This table gives maximum gap near the Fermi level, maximum atomic spin moment and defect formation energy for 6 point defects in crystals that contain iodine. They were computed in VASP 6.6.1 at the PBE level.

| crystal | crystal structure | defect | max. gap near the Fermi level (eV) | max. spin moment of an atom (μB) | defect formation energy (eV) |
|---|---|---|---|---|---|
| Cs2SnI6 | Fm-3m | Sn vacancy, cell of 35 atoms | 0.2 | 0.359 | 4.9 |
| Ca3PI3 | Pm-3m | I vacancy, cell of 27 atoms | 0.7 | 0.031 | 3.3 |
| CsI | CsCl type | Cu interstitial, cell of 33 atoms | 2.2 | 0.229 | 2.9 |
| Na3LiI4 | P-43m | Cu interstitial, cell of 33 atoms | 1.6 | 0.217 | 2.8 |
| Li2HgI4 | P-42m | I vacancy, cell of 27 atoms | 1.4 | 0.234 | 1.9 |
| RbI | rock salt | Rb vacancy, cell of 31 atoms | 3.8 | 0.068 | 1.0 |

The defect formation energy and the maximum gap near the Fermi level tend to move in opposite directions: a higher defect formation energy usually goes with a smaller maximum gap near the Fermi level. The Cu interstitial in CsI and the I vacancy in Li2HgI4 go against this tendency. The defect formation energy of the Cu interstitial in CsI is higher (2.9 eV against 1.9 eV), yet its maximum gap near the Fermi level is larger: 2.2 eV against 1.4 eV.